### Point defects in crystals that contain sulfur: distance to the site's neighbours and change in volume per atom

Calculations with PBE+D3(BJ), run in VASP 6.6.1, supplied the distance to the site's neighbours and change in volume per atom of the 13 point defects in crystals that contain sulfur collected in the table below.

| crystal | crystal structure | defect | mean distance to neighbours (Å) | change in volume (%) |
|---|---|---|---|---|
| ReWMo2S8 | Imm2 | 6.25% N | 2.04 | -1.34 |
| HfS2 | CdI2 type | N-doped, −1% biaxial strain in the (0001) plane, cell of 27 atoms | 2.04 | -1.82 |
| WS2 | P6_3/mmc | 25% Ga | 2.40 | 1.72 |
| Mo2Sn2SeS7 | P3m1 | 25% Re | 2.41 | 0.26 |
| WSeS | P-6m2 | 8.33% V | 2.42 | -0.63 |
| TiS3 | P2_1/m | 16.7% Cl, +0.75% biaxial strain in the (001) plane | 2.43 | -0.08 |
| HfSnS4 | P-3m1 | P-doped, cell of 24 atoms | 2.57 | -1.69 |
| ZrHf2Se2S4 | C2/m | 16.7% As | 2.67 | -1.61 |
| HfSn2SeS5 | P3m1 | 5% Sb | 2.93 | 0.50 |
| ZrHfS4 | P-3m1 | I-doped, cell of 36 atoms | 2.97 | 2.08 |
| In2SeS | P3m1 | 25% Bi | 3.00 | 1.50 |
| NbMoS4 | P-6m2 | 25% Bi | 3.00 | 8.01 |
| Hf3SeS5 | P3m1 | 20% Bi | 3.11 | 4.41 |

In most cases, the crystals with the larger change in volume per atom are also the ones with the larger distance to the site's neighbours. Not every crystal follows suit. Although WS2 with 25% Ga exceeds ZrHf2Se2S4 with 16.7% As in change in volume per atom, with 1.72 % against -1.61 %, its distance to the site's neighbours of 2.40 Å is smaller than that of ZrHf2Se2S4 with 16.7% As, which is 2.67 Å.